## Results for point defects in crystals that contain sulfur: maximum gap near the Fermi level, outward shift of the neighbours and maximum shift of a host atom

For each of 14 point defects in crystals that contain sulfur, the maximum gap near the Fermi level, outward shift of the neighbours and maximum shift of a host atom were calculated with PBEsol using VASP 6.6.1 and are given in the table below.

| crystal | crystal structure | defect | max. gap near the Fermi level (eV) | mean outward shift of neighbours (Å) | max. shift of a host atom (Å) |
|---|---|---|---|---|---|
| Rb3InS3 | C2/m | In vacancy, cell of 27 atoms | 2.033 | -0.13 | 1.144 |
| ZnS | wurtzite | S vacancy, cell of 35 atoms | 1.965 | -0.31 | 0.527 |
| MgZn2S3 | P3m1 | S vacancy (site 1 of 6), cell of 35 atoms | 1.866 | -0.21 | 0.486 |
| MgS | P6_3mc | S vacancy (site 2 of 2), cell of 31 atoms | 1.625 | -0.18 | 0.272 |
| MgCd2S3 | P3m1 | S vacancy (next to 1 Cd and 3 Mg), cell of 23 atoms | 1.507 | -0.21 | 0.781 |
| Al8Te4SeS3 | – | Se-on-Te antisite (site 1 of 2), sheet, cell of 32 atoms | 1.166 | -0.07 | 0.089 |
| ZnCd3SeS3 | R3m | Se-on-S antisite, cell of 32 atoms | 0.969 | 0.09 | 0.102 |
| Zn3HgSeS3 | P3m1 | S-on-Se antisite, cell of 32 atoms | 0.787 | -0.08 | 0.101 |
| Cd2SeS | P3m1 | S-on-Se antisite, cell of 36 atoms | 0.691 | -0.09 | 0.102 |
| Be5SO4 | R3m | O vacancy (site 3 of 4), cell of 39 atoms | 0.683 | 0.01 | 0.060 |
| ZnHgS2 | Cm | Zn vacancy, +0.5% biaxial strain in the (10-10) plane, cell of 31 atoms | 0.609 | -0.02 | 0.220 |
| KCu3S2 | C2/m | Cu vacancy (10-fold site), cell of 35 atoms | 0.598 | -0.07 | 0.457 |
| Mg2SnPb3S6 | P3m1 | Mg vacancy (site 1 of 2), cell of 35 atoms | 0.216 | 0.19 | 0.332 |
| Pt4TeSe4S3 | P3m1 | Pt-on-Se antisite (site 2 of 2), cell of 36 atoms | 0.202 | -0.07 | 0.183 |

The extremes of maximum gap near the Fermi level are 2.033 eV for the In vacancy in Rb3InS3 and 0.202 eV for the Pt-on-Se antisite in Pt4TeSe4S3. Crystals with a larger maximum gap near the Fermi level mostly have a smaller outward shift of the neighbours. The Se-on-S antisite in ZnCd3SeS3 departs from the tendency relative to the Cu vacancy in KCu3S2: a larger maximum gap near the Fermi level (0.969 eV against 0.598 eV) with a larger outward shift of the neighbours (0.09 Å against -0.07 Å).